For 16 films with (001) faces, we calculated the minimum direct gap and ionisation energy with MS2, using VASP. The results are collected in the table. For the structure relaxation, PBEsol was used, which is not the method behind the values shown here.

```
crystal        crystal structure                     film  minimum direct gap (eV)  ionisation energy (eV)
SiO2(001)               P4_32_12                    9.1 Å                     3.58                    8.06
LiF(001)                       –  10 Å, Li at the surface                     7.35                    7.87
RbTcO4(001)               I4_1/a                    9.8 Å                     3.83                    7.69
MgTa2O6(001)            P4_2/mnm                   18.4 Å                     2.90                    7.62
Si5S2O8(001)                   –    9 Å, S at the surface                     3.39                    7.31
Na2Li3F5(001)                  –  10 Å, Na at the surface                     5.94                    6.52
WPbO4(001)                I4_1/a                    6.0 Å                     2.79                    6.16
SnF2(001)               P4_12_12                   12.4 Å                     4.13                    5.84
MgS(001)               rock salt                    7.8 Å                     3.88                    5.75
Bi2Se3(001)                 Pnma                   11.4 Å                     1.36                    5.55
ZnO(001)               rock salt                    4.3 Å                     2.42                    5.26
Mg2PbSe3(001)                  –   9 Å, Mg at the surface                     0.90                    5.09
PbSe(001)                      –   9 Å, Pb at the surface                     0.91                    4.58
HfTiO4(001)                 P2_1                   10.1 Å                     2.94                    4.55
Sr2PbSe3(001)                  –   9 Å, Sr at the surface                     1.35                    4.07
Ba2PbSe3(001)                  –   9 Å, Ba at the surface                     1.38                    3.68
```

As a tendency, a crystal with a larger minimum direct gap also has a higher ionisation energy. Not every pair fits. Take MgS(001) (minimum direct gap 3.88 eV, ionisation energy 5.75 eV) and MgTa2O6(001) (minimum direct gap 2.90 eV, ionisation energy 7.62 eV): MgS(001) has the larger minimum direct gap, yet its ionisation energy is lower. The 5 crystals that contain selenium have a mean ionisation energy of 4.59 eV, the others one of 6.60 eV.